Table of volume per atom and net spin moment per atom for crystals that contain cobalt

Using SIESTA with PBE, the volume per atom and net spin moment per atom were calculated for 18 crystals that contain cobalt. The table shows the results.

```
crystal    structure  volume per atom (Å³)  net moment per atom (μB)
Cs4MnCoS4       I222                  32.1                     0.800
CaCoCl5         C2/c                  22.6                     0.108
Cd5CoO6         P3m1                  16.2                     0.261
SrCoSeO2      P4/mmm                  16.0                     0.000
K2CoAgF6       Fm-3m                  15.8                     0.325
NbCo       CsCl type                  14.7                     0.869
CoAs            Pnma                  13.6                     0.124
Fe2CoAu         Pmmm                  13.5                     1.823
Fe2CoAg         Pmmm                  13.4                     1.809
Fe3CoPt         P4mm                  12.7                     2.130
CoRu            R-3m                  12.4                     0.574
ZnCoO2            Cm                  12.1                     0.000
Al3Co2Ni       P-3m1                  11.9                     0.197
CoSnO3           R-3                  11.9                     0.000
Fe2CoCu         Cmmm                  11.7                     1.721
CoCu2      CdI2 type                  11.6                     0.516
FeCo3           C2/m                  11.1                     1.880
FeCo3Si4          R3                  11.0                     0.111
```

Splitting the table, the 6 crystals that contain iron give a mean net spin moment per atom of 1.579 μB and the remaining ones 0.315 μB. The net spin moment per atom and the volume per atom show no clear relation in this table.